Below you'll find the density and mean nearest-neighbour distance of 7 crystals that contain sulfur. Everything was calculated in the unnamed plane-wave code at the HISS level. The mean atomic mass follows directly from the chemical formula, so no calculation was needed for it.

```
crystal         structure  density (g/cm³)  mean nearest-neighbour distance (Å)  mean atomic mass (u)
Pb2SeS             P4/mmm             7.86                               3.0257                 131.4
PbS             rock salt             7.54                               2.9753                 119.6
Pb2SeS             P4/nmm             7.86                               2.9685                 131.4
BaTiS3   cubic perovskite             4.27                               2.5897                  56.3
BaTiS3               P4mm             4.20                               2.5081                  56.3
ZnS              wurtzite             4.13                               2.3338                  48.7
SiS2               P3_221             2.40                               2.1230                  30.7
```

Roughly speaking, crystals with a larger mean nearest-neighbour distance tend to have a higher density too. One exception is PbS against Pb2SeS (P4/nmm): PbS has the larger mean nearest-neighbour distance (2.9753 Å versus 2.9685 Å), but its density is lower, 7.54 g/cm³ versus 7.86 g/cm³. Of all the crystals listed, Pb2SeS (P4/mmm) comes out with the largest mean nearest-neighbour distance, 3.0257 Å, while SiS2 has the smallest, 2.1230 Å.